## Data set: crystals that contain lanthanum and their bulk modulus, shear modulus and mean nearest-neighbour distance

We consider 13 crystals that contain lanthanum. For each of them, bulk modulus, shear modulus and mean nearest-neighbour distance were calculated with PET-OMat-S, using UPET 0.3.1.

```
crystal         structure  bulk modulus (GPa)  shear modulus (GPa)  mean nearest-neighbour distance (Å)
La2AlBO6           P4/mmm              196.93                124.8                                 1.93
LaSc2N3             P-3m1              154.79                100.4                                 2.36
LaCoNiGe2          P4/nmm              102.91                 41.4                                 2.55
LaNi2Cu3             Cmmm              115.70                 47.2                                 2.55
La4Al12CuAgAu2       I4mm               80.94                 46.0                                 2.66
LaNdCrGa6           F-43m               67.90                 28.9                                 2.67
LaLuFe4             F-43m               75.65                 34.5                                 2.73
LaEuAl8              Cmmm               63.67                 26.8                                 2.76
La2Ag17              R-3m               74.93                 19.6                                 2.88
Cs3La2LuS6           C2/m               37.59                 21.5                                 2.97
LaGdAu4             F-43m               87.57                  8.9                                 3.03
KLaTeS                R3m               29.46                 17.6                                 3.12
La6AlSb            P4/mmm               41.27                 21.7                                 3.52
```

- For La6AlSb the mean nearest-neighbour distance is 3.52 Å, the largest value in the table. For La2AlBO6 it is 1.93 Å, the smallest value.
- Next we compare the shear modulus with the mean nearest-neighbour distance. Crystals with a higher shear modulus mostly have a smaller mean nearest-neighbour distance.
- La6AlSb and La2Ag17 run against this tendency. Although La6AlSb has the higher shear modulus (21.7 GPa, compared with 19.6 GPa for La2Ag17), its mean nearest-neighbour distance of 3.52 Å is larger than the 2.88 Å of La2Ag17.